# Density and Poisson's ratio of crystals of three elements

This table holds density and Poisson's ratio for 13 crystals of three elements. The calculations used SevenNet-0 as implemented in SevenNet.

<table>
<tr><th>crystal</th><th>structure</th><th>density (g/cm³)</th><th>Poisson's ratio</th></tr>
<tr><td>LiPd2Bi</td><td>Pm-3m</td><td>10.09</td><td>0.442</td></tr>
<tr><td>Nb5VPt2</td><td>P-4m2</td><td>10.97</td><td>0.407</td></tr>
<tr><td>Hf5As5O2</td><td>C2/m</td><td>10.18</td><td>0.402</td></tr>
<tr><td>CaZn2O3</td><td>P3m1</td><td>4.27</td><td>0.401</td></tr>
<tr><td>Al3CoRh2</td><td>P-3m1</td><td>7.35</td><td>0.399</td></tr>
<tr><td>Al4Ni3Ag</td><td>P4/mmm</td><td>6.20</td><td>0.388</td></tr>
<tr><td>TaNb2C3</td><td>Cm</td><td>9.82</td><td>0.368</td></tr>
<tr><td>CoNiPd</td><td>P3m1</td><td>9.81</td><td>0.367</td></tr>
<tr><td>MnCo2Sn3</td><td>Imma</td><td>8.13</td><td>0.358</td></tr>
<tr><td>TiTaO4</td><td>P2_1/c</td><td>7.02</td><td>0.333</td></tr>
<tr><td>Rb2Co3S4</td><td>Fmmm</td><td>4.14</td><td>0.307</td></tr>
<tr><td>RbZnF3</td><td>cubic perovskite</td><td>4.69</td><td>0.298</td></tr>
<tr><td>Zr3TiSe8</td><td>Amm2</td><td>4.33</td><td>0.284</td></tr>
</table>

The highest Poisson's ratio is found for LiPd2Bi (0.442), the lowest Poisson's ratio for Zr3TiSe8 (0.284). Crystals with a higher Poisson's ratio mostly have a higher density as well.

Compare CaZn2O3 and MnCo2Sn3. CaZn2O3 has a higher Poisson's ratio (0.401, against 0.358 for MnCo2Sn3), but a lower density (4.27 g/cm³, against 8.13 g/cm³). Hf5As5O2 and Al3CoRh2 have nearly the same Poisson's ratio (0.402 and 0.399). Their density differs clearly: 10.18 g/cm³ against 7.35 g/cm³.